## Crystals that contain zirconium: calculated mean nearest-neighbour distance, density and effective electron mass

Below, 12 crystals that contain zirconium are listed together with their mean nearest-neighbour distance, density and effective electron mass, which were obtained from r2SCAN calculations in the unnamed code. Unlike the other columns, the mean atomic mass follows directly from the formula.

| crystal | mean nearest-neighbour distance (Å) | density (g/cm³) | mean atomic mass (u) | electron mass (mₑ) |
|---|---|---|---|---|
| ZrTi3O8 (Pm) | 1.857 | 2.856 | 30.2 | 1.7 |
| Zr3TiO8 (I-42m) | 1.981 | 5.614 | 37.5 | 2.7 |
| ZrGe2SnO8 (P-1) | 1.906 | 6.689 | 40.3 | 0.3 |
| Y2Zr2O7 (Fd-3m) | 2.134 | 5.431 | 42.9 | 0.8 |
| BaCaZr2O6 (P4/mmm) | 2.236 | 5.266 | 45.6 | 0.5 |
| Sr2ZrSnO6 (P4/mcc) | 2.172 | 5.877 | 48.1 | 0.4 |
| BaSrZr2O6 (Cmmm) | 2.227 | 5.776 | 50.3 | 0.5 |
| Zr2HfO6 (P-3m1) | 2.194 | 7.721 | 50.8 | 1.0 |
| ZrSn3S8 (R-3m) | 2.579 | 4.087 | 58.7 | 0.5 |
| Ba2ZrPbO6 (P4/mmm) | 2.282 | 7.273 | 66.9 | 0.2 |
| ZrPtS4 (Imma) | 2.447 | 5.319 | 69.1 | 0.4 |
| Ba4ZrHfPb2O12 (I4/mmm) | 2.275 | 7.786 | 71.3 | 0.2 |

Of all entries, ZrSn3S8 has the largest mean nearest-neighbour distance, at 2.579 Å, while ZrTi3O8 has the smallest, at 1.857 Å. Crystals with a higher mean atomic mass tend to have a larger mean nearest-neighbour distance as well. One exception is given by Ba4ZrHfPb2O12, whose mean atomic mass (71.3 u) is higher than that of ZrSn3S8 (58.7 u) while its mean nearest-neighbour distance (2.275 Å) is smaller than that of ZrSn3S8 (2.579 Å).